Calculated Young's modulus, elastic constant C11, density and minimum direct gap of crystals of three elements

The table below lists the Young's modulus, elastic constant C11, density and minimum direct gap of 21 crystals of three elements, calculated with PBEsol+D3 in SIESTA 5.4.2.

| crystal | structure | Young's modulus (GPa) | C11 (GPa) | density (g/cm³) | minimum direct gap (eV) |
|---|---|---|---|---|---|
| SiSnC2 | R3m | 290 | 345.18 | 5.4 | 2.08 |
| ZnSiN2 | R3m | 216 | 331.38 | 4.9 | 0.88 |
| ZnGa2O4 | spinel | 214 | 265.04 | 6.2 | 2.77 |
| ZnIn2O4 | spinel | 158 | 218.40 | 6.7 | 1.28 |
| AlGa2As3 | P3m1 | 105 | 135.91 | 4.8 | 0.87 |
| Ga3BAs4 | P-43m | 128 | 131.79 | 5.4 | 1.10 |
| KPbF3 | cubic perovskite | 36 | 121.11 | 4.8 | 2.77 |
| Ga3AlAs4 | P-43m | 105 | 110.71 | 4.9 | 0.92 |
| SrCaS2 | P4/mmm | 95 | 106.78 | 3.3 | 2.20 |
| AlGa2Sb3 | P3m1 | 79 | 102.11 | 5.1 | 0.36 |
| AlAgS2 | I-42d | 51 | 101.94 | 4.0 | 2.09 |
| GaAlSb2 | P3m1 | 76 | 98.94 | 4.9 | 0.24 |
| Zn2TeSe | P3m1 | 57 | 87.17 | 5.5 | 0.61 |
| Ga2TeSe | P3m1 | 46 | 82.46 | 5.3 | 0.29 |
| Ag2SiF6 | Fm-3m | 49 | 74.45 | 5.5 | 2.63 |
| GaIn3Se4 | P3m1 | 45 | 72.00 | 5.6 | 0.18 |
| Cd4TeSe3 | P-43m | 38 | 67.80 | 5.8 | 0.61 |
| MgCdTe2 | R3m | 32 | 61.48 | 4.9 | 1.48 |
| NaAgBr2 | R-3m | 34 | 51.88 | 5.1 | 2.42 |
| Rb4HCl3 | P4/mmm | 21 | 26.44 | 2.8 | 3.53 |
| Rb3BrCl2 | P-3m1 | 19 | 24.23 | 3.1 | 4.54 |

The Young's modulus and the elastic constant C11 broadly follow each other in this table: where one is higher, the other is mostly higher. Against the tendency, the elastic constant C11 of Zn2TeSe is lower than that of KPbF3 (87.17 GPa against 121.11 GPa), even though Zn2TeSe has the higher Young's modulus (57 GPa against 36 GPa). SiSnC2 has the highest elastic constant C11 in the table, 345.18 GPa, and Rb3BrCl2 the lowest, 24.23 GPa. The mean elastic constant C11 is 250.34 GPa among the 3 crystals that contain silicon and 103.68 GPa among all others.